The Poisson's ratio, elastic constant C11 and lattice parameter a below were calculated for 17 crystals of the Cu3Au type with CHGNet 0.3.0, using the chgnet package.

```
crystal  Poisson's ratio  C11 (GPa)   a (Å)
Ru3Mo              0.438      285.8  3.8611
NbCo3              0.368      255.1  3.6524
AlPt3              0.431      235.2  3.9249
GaPt3              0.467      232.6  3.9463
Ni3Ge              0.414      210.4  3.5685
Pt3Pb              0.444      199.9  4.1328
InPt3              0.449      198.0  4.0507
MnPt3              0.431      169.2  3.9351
Cu3Pd              0.401      161.4  3.7128
MgPd3              0.411      139.5  3.9743
Fe3Sn              0.372      132.2  3.8203
LaPd3              0.424      122.3  4.2312
Cd3Pd              0.436       95.3  4.2562
GdIn3              0.443       63.4  4.6741
YIn3               0.449       53.8  4.6515
Mg3Sc              0.401       52.9  4.5200
Mg3Cd              0.404       41.4  4.4505
```

The highest elastic constant C11 belongs to Ru3Mo (285.8 GPa), the lowest to Mg3Cd (41.4 GPa). As elastic constant C11 rises, lattice parameter a mostly falls. GaPt3 and Cu3Pd break the pattern. The elastic constant C11 of GaPt3 is higher (232.6 GPa against 161.4 GPa), but its lattice parameter a is larger (3.9463 Å against 3.7128 Å). Elastic constant C11 falls at each step down the group: AlPt3 235.2 GPa, GaPt3 232.6 GPa, InPt3 198.0 GPa.